# Films that contain selenium: ionisation energy, surface energy, electron affinity and mean nearest-neighbour distance

Listed below are 7 films that contain selenium with their ionisation energy, surface energy, electron affinity and mean nearest-neighbour distance, all calculated in the unnamed plane-wave code with LDA.

```
crystal          crystal structure    film  ionisation energy (eV)  surface energy (J/m²)  electron affinity (eV)  mean nearest-neighbour distance (Å)
ZnCdTeSe(11-20)                R3m   6.3 Å                     5.6                  0.333                   4.044                               2.4895
ZnCdSe2(11-20)                P3m1   8.1 Å                     6.0                  0.380                   4.264                               2.4211
Cd2HgSeS2(010)                  Cm   6.2 Å                     5.8                  0.465                   4.548                               2.4693
Bi2SeO2(100)                I4/mmm   3.9 Å                     5.2                  0.559                   3.679                               2.2517
Te5Se(100)                      C2  17.6 Å                     5.1                  0.622                   4.749                               2.7476
Sc2SeS2(100)                 I-4m2   5.7 Å                     5.6                  0.648                   5.543                               2.4099
Y4Te4SeS(100)                 Imm2   6.7 Å                     3.9                  0.753                   3.859                               2.7747
```

The highest surface energy is found for Y4Te4SeS(100) and the lowest for ZnCdTeSe(11-20), with 0.753 J/m² and 0.333 J/m². Crystals with a higher ionisation energy tend to have a lower surface energy, though not in every case. Cd2HgSeS2(010) has a higher ionisation energy than ZnCdTeSe(11-20) (5.8 eV against 5.6 eV). Its surface energy, at 0.465 J/m², is nevertheless higher than the 0.333 J/m² of ZnCdTeSe(11-20). A mean surface energy of 0.393 J/m² holds for the 3 crystals that contain cadmium, and one of 0.645 J/m² for the others.